**Calculated band gaps for crystals that contain arsenic**

Calculations with PBE+D3 in Quantum ESPRESSO provide the band gaps of 7 crystals that contain arsenic, which are given in the table below. All structures were first relaxed with r2SCAN, and the calculations were then performed on them. The mean atomic mass follows from the formula and is therefore not a calculated result.

```
crystal	structure	band gap (eV)	mean atomic mass (u)
Cu3AsSe4	I-42m	0.00	72.68
In3AsP2	Imm2	0.22	80.22
Si3As3N	P6_3/m	0.22	46.15
AlB3AsPN2	Cm	0.26	24.17
Al2Ga2SbAs3	Pmm2	0.45	67.49
Bi3AsTe5Se	Cm	0.51	141.88
Al4SbAs3	Pmm2	0.83	56.81
```

Knowing the mean atomic mass of a crystal in this table does not allow a reliable estimate of its band gap.

Measured band gaps are usually larger than those calculated with PBE+D3.